Volume per atom and density computed for crystals of three elements

For 18 crystals of three elements, volume per atom and density were computed at the PBE level with VASP 6.6.1, as listed below. The mean atomic mass is derived from the composition alone, not from the calculations.

\begin{tabular}{lrrrr}
\hline
crystal & structure & volume per atom (Å³) & density (g/cm³) & mean atomic mass (u) \\
\hline
MgGe3N & R3m & 20.42 & 4.2 & 51.24 \\
Ti2OsB2 & P-6m2 & 13.00 & 7.9 & 61.52 \\
InPtB4 & P4/mmm & 15.39 & 6.3 & 58.86 \\
BaSr2S3 & P-62m & 41.30 & 2.7 & 68.12 \\
Mg3Al3Pd2 & Pm-3m & 20.31 & 3.7 & 45.84 \\
GaInTe3 & P6/mmm & 38.37 & 4.9 & 113.47 \\
GaInO2 & Pmmm & 16.32 & 5.5 & 54.14 \\
TaBe2P3 & P-3m1 & 13.88 & 5.8 & 48.65 \\
AlSiN & Pmmm & 16.41 & 2.3 & 23.02 \\
Na4IN & C2/m & 29.91 & 2.2 & 38.81 \\
KZnI3 & P6/mmm & 73.48 & 2.2 & 97.04 \\
ZrNb3N & P-6m2 & 19.32 & 6.6 & 76.79 \\
Mg4FeO3 & P4/mmm & 10.76 & 3.9 & 25.13 \\
Li3ZrN2 & P6/mmm & 9.51 & 4.1 & 23.34 \\
YNbSe3 & cubic perovskite & 30.48 & 4.6 & 83.75 \\
GeB2C3 & P-3m1 & 9.29 & 3.9 & 21.71 \\
Pd2TeSe5 & P-1 & 26.72 & 5.7 & 91.91 \\
Al2Si2C & P4/mmm & 16.18 & 2.5 & 24.43 \\
\hline
\end{tabular}

The volume per atom ranges from 9.29 Å³ for GeB2C3 to 73.48 Å³ for KZnI3. As a rule, the entries with larger volumes per atom also show higher mean atomic masses. Compare Na4IN with Ti2OsB2: volume per atom 29.91 Å³ and 13.00 Å³, mean atomic mass 38.81 u and 61.52 u. Here the larger volume per atom comes with the lower mean atomic mass. A pair close in volume per atom is Na4IN and YNbSe3 (29.91 Å³, 30.48 Å³). Their mean atomic masses are 38.81 u and 83.75 u.